### Calculated density and volume per atom for crystals of two elements

This table gathers calculated density and volume per atom for 11 crystals of two elements. The calculations were done in Quantum ESPRESSO with PBE.

\begin{tabular}{lrrr}
\hline
crystal & structure & density (g/cm³) & volume per atom (Å³) \\
\hline
SrSi2 & I4\_1/amd & 3.467 & 23.0 \\
Cs2Se & P6\_3/mmc & 4.385 & 43.5 \\
ZrO2 & C2/m & 4.522 & 15.1 \\
SrO2 & I4/mmm & 4.583 & 14.4 \\
SrGa2 & P6/mmm & 4.795 & 26.2 \\
GaSn3 & Fm-3m & 6.847 & 25.8 \\
NiSb & NiAs type & 8.477 & 17.7 \\
NbFe2 & P6\_3/mmc & 8.651 & 13.1 \\
TaC & P6\_3mc & 11.403 & 14.1 \\
Rh3Ir & Pmm2 & 14.627 & 14.2 \\
NiPt & I4\_1/amd & 15.716 & 13.4 \\
\hline
\end{tabular}

The density spans from 3.467 g/cm³ for SrSi2 to 15.716 g/cm³ for NiPt. On the whole, the volume per atom goes down as the density goes up: where the density is higher, the volume per atom tends to be smaller. GaSn3 and ZrO2 go against this. Although GaSn3 has the higher density of the two, 6.847 g/cm³ against 4.522 g/cm³, its volume per atom is larger, 25.8 Å³ against 15.1 Å³. GaSn3 has the larger volume per atom, yet its atoms weigh 106 u on average, compared with 41 u for ZrO2. Density is the mean atomic mass divided by the volume per atom, and here the difference in mass is large enough to make GaSn3 the denser crystal. Likewise, SrGa2 has a higher density than SrSi2 (4.795 g/cm³ and 3.467 g/cm³, respectively), while its volume per atom is larger (26.2 Å³ against 23.0 Å³). It may seem odd that SrGa2 is denser than SrSi2 while taking up more room per atom. The explanation is the mean atomic mass, which is 76 u for SrGa2 and 48 u for SrSi2. Because density is this mass divided by the volume per atom, the heavier atoms decide the comparison. Taking only the 3 crystals that contain strontium, we get a mean density of 4.282 g/cm³. The other crystals give 9.329 g/cm³.